Mean nearest-neighbour distance and surface energy for films with (010) faces

The table lists 12 films with (010) faces. For each, it gives the mean nearest-neighbour distance and surface energy. The values were calculated with EAM in LAMMPS 22 Jul 2025.

| crystal | crystal structure | film | mean nearest-neighbour distance (Å) | surface energy (J/m²) |
|---|---|---|---|---|
| AgAu(010) | Pmmn | 6.1 Å | 2.785 | 1.02 |
| Al2NiAg(010) | C2/m | 5.7 Å | 2.613 | 1.27 |
| AgAu2Pt3(010) | Amm2 | 5.5 Å | 2.625 | 1.69 |
| FeCo(010) | Cmme | 5.9 Å | 2.434 | 1.76 |
| TiMo(010) | Cmmm | 21.0 Å | 2.764 | 1.76 |
| TiW2(010) | Cmmm | 6.7 Å | 2.727 | 1.84 |
| TiW(010) | Cmmm | 9.1 Å | 2.753 | 1.93 |
| ZrNi(010) | Cmcm | 14.8 Å | 2.622 | 2.03 |
| TaWMo2(010) | Cmm2 | 4.6 Å | 2.706 | 2.21 |
| TaW(010) | Cmm2 | 9.2 Å | 2.757 | 2.25 |
| TaWMo(010) | Cmmm | 6.8 Å | 2.759 | 2.29 |
| WMo2(010) | Fmmm | 11.2 Å | 2.715 | 2.31 |

Of all the crystals, WMo2(010) reached the highest surface energy: 2.31 J/m². AgAu(010) had the lowest surface energy: 1.02 J/m². We looked for a link between surface energy and mean nearest-neighbour distance. The table showed none that was clear. Among the crystals that contain silver, 3 in all, the surface energy averaged 1.33 J/m². The remaining crystals averaged 2.04 J/m².